## Table of longitudinal speed of sound, lattice parameter a and Poisson's ratio for crystals of space group P-4m2

All values in the table come from WC calculations in SIESTA, and they cover the longitudinal speed of sound, lattice parameter a and Poisson's ratio of 12 crystals of space group P-4m2.

```
crystal     longitudinal speed of sound (km/s)  a (Å)  Poisson's ratio
GaAlP2                                    6.80   3.88            0.256
GaInP2                                    5.29   4.02            0.271
Ga3CuP2Se2                                5.11   3.91            0.290
In4Sb3P                                   3.75   4.51            0.297
GaInN2                                    6.03   3.36            0.309
CuInS2                                    4.78   3.93            0.343
TlCuTe2                                   3.06   4.49            0.344
TlCuS2                                    3.83   4.01            0.356
MgHgS2                                    3.97   4.15            0.378
MgCdO2                                    5.37   3.41            0.388
HgCdSe2                                   3.21   4.37            0.398
MgZnCd2O4                                 5.10   3.39            0.412
```

Where the longitudinal speed of sound is higher, the lattice parameter a tends to be smaller. Against this, GaAlP2 has a higher longitudinal speed of sound than MgZnCd2O4 (6.80 km/s against 5.10 km/s), while its lattice parameter a is larger: 3.88 Å against 3.39 Å. Comparing GaInP2 with CuInS2 also breaks the pattern. With 5.29 km/s, GaInP2 has the higher longitudinal speed of sound of the two (against 4.78 km/s for CuInS2), while its lattice parameter a of 4.02 Å is larger than the 3.93 Å of CuInS2. In terms of longitudinal speed of sound, the range runs from 3.06 km/s for TlCuTe2 up to 6.80 km/s for GaAlP2. Taking the 4 crystals that contain gallium, the mean longitudinal speed of sound is 5.81 km/s, against 4.13 km/s for the rest.